Calculated density of states near the Fermi level and work function for films with (010) faces

Each row of the table is one of 11 films with (010) faces, and the columns give the density of states near the Fermi level and work function. All values come from calculations with LDA, run in PySCF. The calculations use structures that had first been relaxed with PBE.

```
crystal          crystal structure                     film  DOS within 0.2 eV of the Fermi level (states/eV per atom)  work function (eV)
Ca4CdAgSi2(010)                  –   8 Å, Cd at the surface                                                      0.608                 3.0
Ca4AgAuSi2(010)                  –   8 Å, Au at the surface                                                      0.491                 3.0
Ca4AgHgSi2(010)                  –   8 Å, Hg at the surface                                                      0.625                 3.1
Ca2AgSi(010)                     –   8 Å, Ag at the surface                                                      0.595                 3.1
CdHg(010)                        –  11 Å, Cd at the surface                                                      0.297                 4.2
ZnHg(010)                        –  11 Å, Zn at the surface                                                      0.253                 4.5
Hg(010)                          –  11 Å, Hg at the surface                                                      0.170                 4.6
MoAsP(010)                  Cmc2_1                   11.6 Å                                                      0.358                 4.9
Nb2AsP(010)                   Imm2                    6.9 Å                                                      0.600                 4.9
NbMoAs2(010)                P2_1/m                    3.5 Å                                                      1.303                 5.0
WP2(010)                    Cmc2_1                   22.4 Å                                                      0.285                 5.3
```

The highest density of states near the Fermi level in the table belongs to NbMoAs2(010), at 1.303 states/eV per atom. The lowest belongs to Hg(010), at 0.170 states/eV per atom. There is no clear connection between the work function and the density of states near the Fermi level among these crystals. Averaged over the 3 crystals that contain arsenic, the density of states near the Fermi level is 0.754 states/eV per atom. For the remaining crystals the mean is 0.415 states/eV per atom.